Calculated minimum direct gaps of crystals that contain oxygen

For 6 crystals that contain oxygen we computed the minimum direct gaps at the HSE06+D3(BJ) level in the unnamed code. The results are given in the following table. We took structures that had already been relaxed with PBE+D3(BJ). The mean atomic mass needs no calculation of this kind, since the formula fixes it.

```
crystal    structure  minimum direct gap (eV)  mean atomic mass (u)
WO2         P6_3/mmc                      2.3                 71.95
ZnO         P6_3/mmc                      2.3                 40.69
ZnO      zinc blende                      2.4                 40.69
ZnO         wurtzite                      2.5                 40.69
ZnO         P4_2/mnm                      2.5                 40.69
SnO           Pmn2_1                      2.6                 67.35
```

Comparing the minimum direct gap with the mean atomic mass across the table shows no clear pattern.